### Density, band gap and volume per atom for a set of crystals of space group P-62m

CP2K calculations at the optB88-vdW level gave the density, band gap and volume per atom of 6 crystals of space group P-62m shown in the table.

```
crystal       density (g/cm³)  band gap (eV)  volume per atom (Å³)
AlGa2B3As3N3             3.90           0.73                 16.52
KSe                      2.85           0.54                 34.45
NiPdAs                   9.19           0.00                 14.45
LiYSi                    3.43           0.00                 20.02
V6As5P                   6.43           0.00                 15.32
Al2GaB3As3N3             3.58           0.74                 16.35
```

The volume per atom and the density tend to change in opposite directions: crystals with a larger volume per atom mostly have a lower density. This does not hold for AlGa2B3As3N3 and Al2GaB3As3N3: AlGa2B3As3N3 has the larger volume per atom of the two, 16.52 Å³ compared with 16.35 Å³, while its density of 3.90 g/cm³ is higher than the 3.58 g/cm³ of Al2GaB3As3N3. The atoms of AlGa2B3As3N3 are heavier on average than those of Al2GaB3As3N3 (39 u against 35 u). This is why AlGa2B3As3N3 is denser despite taking up more volume per atom. The largest volume per atom in the table is that of KSe, 34.45 Å³, and the smallest is that of NiPdAs, 14.45 Å³.